**Elastic constant C33 and maximum zone-centre phonon frequency without LO shift of crystals of four elements**

Calculations with SevenNet-l3i5 in SevenNet provide the elastic constant C33 and maximum zone-centre phonon frequency without LO shift of 9 crystals of four elements, which are given in the table below. The mean atomic mass is included for reference. It is derived from the formula, not from the calculations.

```
crystal     structure  C33 (GPa)  max. phonon at Γ, no LO shift (cm⁻¹)  mean atomic mass (u)
RbLaZr2S6      P4/mmm      156.1                                 435.9                    60
FeRuBi2O6          R3      100.8                                 529.4                    67
HgSiSnO           R3m       88.6                                 546.8                    91
Zn4AlInO7    P6_3/mmc      249.6                                 628.2                    40
Ti3V3Si2C4       P3m1      325.4                                 647.2                    33
Ti3V3Al2C4       P3m1      239.5                                 655.1                    33
Ti5AlSiC3         R3m      285.2                                 678.8                    33
Ca2ZrHfO6      P4/mmm      342.9                                 839.1                    45
Zr2TiSiO8       I-4m2      390.8                                 914.5                    32
```

The elastic constant C33 ranges from 88.6 GPa for HgSiSnO to 390.8 GPa for Zr2TiSiO8. As the elastic constant C33 increases, the maximum zone-centre phonon frequency without LO shift mostly increases too. RbLaZr2S6 and HgSiSnO form an exception: with elastic constant C33 values of 156.1 GPa and 88.6 GPa, the maximum zone-centre phonon frequency without LO shift of RbLaZr2S6 (435.9 cm⁻¹) is lower than that of HgSiSnO (546.8 cm⁻¹).